# Calculated electron affinity, ionisation energy and mean nearest-neighbour distance for single layers

Calculations with rev-vdW-DF2 in Quantum ESPRESSO give the electron affinity, ionisation energy and mean nearest-neighbour distance of the 7 single layers shown in the table.

```
crystal   electron affinity (eV)  ionisation energy (eV)  mean nearest-neighbour distance (Å)
WCl2O2                     6.081                    8.14                               1.9870
Al2Ge2S5                   5.509                    5.64                               2.5185
Bi2Te3                     4.579                    5.58                               3.1095
GaTe                       4.112                    5.52                               2.5657
GeS                        3.523                    5.14                               2.4170
GeTe                       4.755                    4.87                               2.7666
GeSe                       3.540                    4.68                               2.5388
```

Of all entries, WCl2O2 has the largest electron affinity (6.081 eV) and GeS the smallest (3.523 eV). In general, the higher the ionisation energy, the larger the electron affinity, although the trend is not strict. An exception: GaTe has a higher ionisation energy than GeTe (5.52 eV and 4.87 eV), but the electron affinity of GaTe, 4.112 eV, is smaller than that of GeTe, 4.755 eV.